Table of maximum atomic spin moment and maximum gap near the Fermi level for point defects in crystals that contain silicon

Listed below are 9 point defects in crystals that contain silicon with their maximum atomic spin moment and maximum gap near the Fermi level. All values were computed with HSE06 using the unnamed code.

| crystal | crystal structure | defect | max. spin moment of an atom (μB) | max. gap near the Fermi level (eV) |
|---|---|---|---|---|
| Si | Cmcm | Co-doped, cell of 60 atoms | 1.8 | 0.55 |
| SiC | P6_3mc | W-doped, cell of 32 atoms | 0.9 | 1.35 |
| SiO2 | rutile | Au-doped, cell of 48 atoms | 0.5 | 3.35 |
| Si3N4 | P6_3/m | Rh-doped, cell of 42 atoms | 0.4 | 1.88 |
| In2Si2O7 | C2/m | Zn-doped, cell of 33 atoms | 0.3 | 3.53 |
| Cu2SiS3 | Cmc2_1 | Cd-doped, cell of 36 atoms | 0.2 | 0.99 |
| ZnCu2SiSe4 | Pmn2_1 | Sb-doped, cell of 32 atoms | 0.1 | 0.61 |
| SiGe4SnN8 | I-4 | N vacancy (next to 2 Ge and 1 Si), cell of 27 atoms | 0.1 | 1.19 |
| MgSiN2 | Pna2_1 | 3.12% Se | 0.1 | 2.96 |

No clear relation between maximum gap near the Fermi level and maximum atomic spin moment is apparent in this table. No crystal in the table exceeds the maximum gap near the Fermi level of Zn-doped In2Si2O7, which is 3.53 eV. None falls below that of Co-doped Si, which is 0.55 eV.